The table below lists the electron affinity, effective hole mass, band gap and energy above the bulk of 6 sheets that contain selenium, all calculated with rVV10 in VASP.

```
crystal,form,electron affinity (eV),hole mass (mₑ),band gap (eV),energy above the bulk (J/m²)
PbSeO3,2 layers,2.996,3.342,3.0,1.0
HfIn2Se3,2 layers,3.789,0.498,0.3,0.5
AsSe2,single layer,3.905,0.370,1.4,0.4
MoSe2,2 layers,4.132,1.300,1.1,0.5
MgPSe3,3 layers,4.163,0.585,1.9,0.3
Al2Se5,2 layers,4.169,0.693,1.3,0.4
```

In most cases, a higher energy above the bulk goes together with a smaller electron affinity. Compared with AsSe2, MoSe2 has a higher energy above the bulk (0.5 J/m² vs. 0.4 J/m²) and still a larger electron affinity (4.132 eV vs. 3.905 eV), contrary to the trend. Across the table, the electron affinity ranges from 2.996 eV for PbSeO3 to 4.169 eV for Al2Se5.